For 15 crystals that contain scandium we calculated the volume per atom, transverse speed of sound, bulk modulus and longitudinal speed of sound with PBE, using the unnamed plane-wave code, and the results are collected in the following table.

```
crystal     structure  volume per atom (Å³)  transverse speed of sound (km/s)  bulk modulus (GPa)  longitudinal speed of sound (km/s)
Sc3In2N5       I4/mmm                 12.12                             4.476              181.17                               7.560
Sc2HgS4         P-42m                 27.07                             1.677               26.79                               3.324
ScBS3            R-3c                 19.46                             3.554               71.48                               6.664
Sr2ScVO6         I4/m                 12.46                             3.191              152.33                               6.686
ScPd3      Cu3Au type                 16.09                             2.558              144.90                               4.914
ScNbInC        P6_3mc                 16.98                             3.647              119.25                               6.014
Sc2Sn2Te5          Cm                 32.21                             1.971               34.66                               3.383
ScBS2O             Cc                 15.05                             3.812               83.57                               6.874
Sc3Ru2         P6_3/m                 19.94                             2.344              103.11                               5.069
Sc3BN4         I4/mmm                 10.64                             5.371              170.42                               9.043
Sc2TaNbO8          P2                 11.90                             3.445              171.65                               6.771
Y2ScAlN4        P-42m                 15.28                             3.015              130.49                               6.597
ScInO3            R32                 12.59                             3.489              162.57                               6.774
ScTaCo2        P4/mmm                 15.09                             2.608              144.42                               4.933
Sc3GaN4          Cmmm                 11.11                             5.067              195.04                               8.619
```

The transverse speed of sound and the longitudinal speed of sound mostly rise together here. The tendency does not hold everywhere. Compare ScNbInC and Sr2ScVO6: the transverse speed of sound is 3.647 km/s for ScNbInC and 3.191 km/s for Sr2ScVO6, while the longitudinal speed of sound is 6.014 km/s for ScNbInC and 6.686 km/s for Sr2ScVO6, so the longitudinal speed of sound of ScNbInC is lower. Of the crystals in the table, Sc3BN4 has the highest longitudinal speed of sound, at 9.043 km/s, and Sc2HgS4 has the lowest longitudinal speed of sound, at 3.324 km/s.